# Results for crystals of the WC type: density, lattice parameter c and mean nearest-neighbour distance

This table gives calculated values of the density, lattice parameter c and mean nearest-neighbour distance for 11 crystals of the WC type. The calculations used SevenNet-l3i5 and were carried out in SevenNet 0.13.0.

| crystal | density (g/cm³) | c (Å) | mean nearest-neighbour distance (Å) |
|---|---|---|---|
| TiAl | 3.736 | 4.6788 | 2.87 |
| TiS | 4.453 | 3.2238 | 2.48 |
| VN | 6.249 | 2.6488 | 2.06 |
| CrC | 6.383 | 2.6245 | 2.04 |
| SnC | 7.186 | 3.0892 | 2.48 |
| NbC | 7.415 | 2.9099 | 2.29 |
| ZrTe | 7.434 | 3.9011 | 2.94 |
| InN | 7.805 | 2.9750 | 2.40 |
| NbN | 7.988 | 2.8984 | 2.25 |
| TaN | 14.768 | 2.9010 | 2.24 |
| CoIr | 16.411 | 4.1038 | 2.57 |

The mean nearest-neighbour distance and the lattice parameter c vary largely in the same direction: a larger mean nearest-neighbour distance usually coincides with a larger lattice parameter c. A counterexample is provided by ZrTe and TiAl. With a mean nearest-neighbour distance of 2.94 Å, ZrTe exceeds the 2.87 Å of TiAl in this respect, yet its lattice parameter c is smaller: 3.9011 Å, as opposed to 4.6788 Å for TiAl.

The largest mean nearest-neighbour distance in the table belongs to ZrTe, with 2.94 Å. The smallest mean nearest-neighbour distance is that of CrC, with 2.04 Å. For the crystals VN 2.06 Å, NbN 2.25 Å, TaN 2.24 Å, related by substitution of one element down a group of the periodic table, the mean nearest-neighbour distance follows no monotonic course.